Listed below are 17 crystals that contain nitrogen together with their minimum direct gap and density. These quantities were computed with TPSS, and the calculations were run in VASP 6.6.1. The mean atomic mass given in the table is not a result of the calculations. It follows directly from the chemical formula.

```
crystal    structure  minimum direct gap (eV)  mean atomic mass (u)  density (g/cm³)
Al7GaN8         Pmm2                    3.222                    23              3.6
ScN         P6_3/mmc                    1.226                    29              3.6
Li6I3N         P-3m1                    2.190                    44              3.6
ScAlN2          R-3m                    2.593                    25              4.2
Sc3AlN4         R-3m                    1.542                    27              4.2
Al2InN3         P3m1                    0.993                    35              4.8
Sc2GaN3       I4/mmm                    0.546                    34              5.1
Y2GaN3            Cm                    1.214                    48              5.2
LiRuN         P6_3mc                    0.976                    41              5.3
YSc2InN4        R-3m                    1.615                    44              5.8
ZnSiN2          R-3m                    2.998                    30              5.8
AlGaIn2N4         Pm                    0.497                    48              5.9
AlIn3N4           Cm                    0.237                    53              6.1
Ga3InN4         P3m1                    0.516                    48              6.2
Ga2InN3         P3m1                    0.263                    49              6.3
ZnSnN2          R-3m                    0.671                    53              7.7
BaTaNO2       P4/mmm                    0.387                    73              8.7
```

A higher mean atomic mass is, for the most part, accompanied by a higher density. Li6I3N and ZnSiN2 do not follow the tendency. The mean atomic mass is 44 u for Li6I3N and 30 u for ZnSiN2, so higher for Li6I3N, while the density of Li6I3N (3.6 g/cm³) is lower than that of ZnSiN2 (5.8 g/cm³). The lower density of Li6I3N compared with ZnSiN2, despite its heavier atoms, follows from its greater volume per atom, 19.990 Å³ as opposed to 8.683 Å³. Density being mean atomic mass over volume per atom, the additional space more than compensates for the greater mass.